**Computed values of Debye temperature and estimated Vickers hardness for crystals of space group P-43m that contain phosphorus**

The following table gives calculated values for the Debye temperature and estimated Vickers hardness of 15 crystals of space group P-43m that contain phosphorus. All values come from LDA calculations performed in CP2K.

| crystal | elastic Debye temperature (K) | estimated Vickers hardness (GPa) |
|---|---|---|
| GaIn3P4 | 327.53 | 5.7 |
| Ga4As3P | 364.00 | 7.3 |
| Ga4Sb3P | 292.73 | 5.6 |
| In4SbP3 | 260.82 | 4.3 |
| GaB3P4 | 799.39 | 17.8 |
| In4As3P | 253.83 | 4.4 |
| Al4P3N | 611.57 | 8.9 |
| Ga4P3N | 463.71 | 9.2 |
| Al4As3P | 423.79 | 6.7 |
| B4P3N | 1192.53 | 29.3 |
| Ga3InP4 | 397.04 | 7.3 |
| Ga4AsP3 | 415.05 | 8.1 |
| Al4AsP3 | 499.93 | 7.2 |
| Al4PN3 | 778.78 | 13.6 |
| In4Sb3P | 217.48 | 3.6 |

A higher estimated Vickers hardness is usually accompanied by a higher Debye temperature in this table. Not every crystal fits. Ga4AsP3 has a higher estimated Vickers hardness than Al4AsP3 (8.1 GPa against 7.2 GPa), but a lower Debye temperature (415.05 K against 499.93 K).